Using ABINIT with G0W0@LDA, I obtained the minimum direct gaps of 12 crystals of space group P6_3/mmc, listed in the table below. Prior to these calculations, the crystal structures were relaxed with PBE. The mean atomic mass in the table is not a result of the calculations but follows directly from the chemical formula.

```
crystal  mean atomic mass (u)  minimum direct gap (eV)
Si                         28                      1.5
PbS                       120                      2.1
GaN                        42                      2.2
LiGaC                      30                      2.2
ScN                        29                      2.3
Na2S                       26                      3.1
Na2O                       21                      3.3
BaS                        85                      4.0
AlN                        20                      4.8
NaLiO                      15                      5.3
MgO                        20                      5.8
C                          12                      6.8
```

C has the largest minimum direct gap in the table, at 6.8 eV, while the smallest minimum direct gap, 1.5 eV, belongs to Si. The mean atomic mass and the minimum direct gap mostly move in opposite directions in this table: a higher mean atomic mass usually goes with a smaller minimum direct gap.

For BaS and Si, the trend is reversed: BaS has the higher mean atomic mass of the two (85 u and 28 u), but the minimum direct gap of BaS (4.0 eV) is larger than that of Si (1.5 eV). I find a mean minimum direct gap of 4.8 eV for the 3 crystals that contain oxygen, and 3.2 eV for the rest.